### Point defects in crystals that contain germanium, maximum shift of a host atom, outward shift of the neighbours and defect formation energy

The table lists maximum shift of a host atom, outward shift of the neighbours and defect formation energy for 10 point defects in crystals that contain germanium, all calculated with r2SCAN in GPAW 26.7.0.

```
crystal       crystal structure                                                      defect  max. shift of a host atom (Å)  mean outward shift of neighbours (Å)  defect formation energy (eV)
Si3Ge5                     P3m1                  Ge vacancy (site 1 of 5), cell of 31 atoms                          2.120                                 -0.62                           2.8
Si10Ge12SnPb                 P1                 Ge vacancy (site 6 of 12), cell of 23 atoms                          1.959                                 -0.48                           2.7
Ge3C                        R3m            C-on-Ge antisite (next to 3 C), cell of 28 atoms                          0.454                                 -0.45                           2.6
InCuGeSe4                   I-4                         Cu-on-In antisite, cell of 35 atoms                          0.228                                 -0.21                           2.0
Si2Ge3C                    P3m1        Ge vacancy (next to 3 Ge and 1 Si), cell of 23 atoms                          0.230                                 -0.19                           1.9
Si3Ge                      P3m1                                Ge vacancy, cell of 35 atoms                          0.225                                 -0.16                           3.5
SiGe3                     P-6m2                  Ge vacancy (site 3 of 3), cell of 31 atoms                          0.231                                 -0.12                           2.6
WMo3Si4Ge4                 P4mm  Si vacancy (next to 4 Ge, 5 Mo and 1 Si), cell of 23 atoms                          0.151                                 -0.01                           2.5
Mg2Ge              antifluorite                         Mg-on-Ge antisite, cell of 24 atoms                          0.068                                  0.07                           3.7
GeSnSeS                     R3m                                Ge vacancy, cell of 27 atoms                          0.149                                  0.11                           0.3
```

The outward shift of the neighbours does not follow the defect formation energy in any obvious way across these crystals. Defects are neutral. Energies refer to atoms exchanged with the pure elements.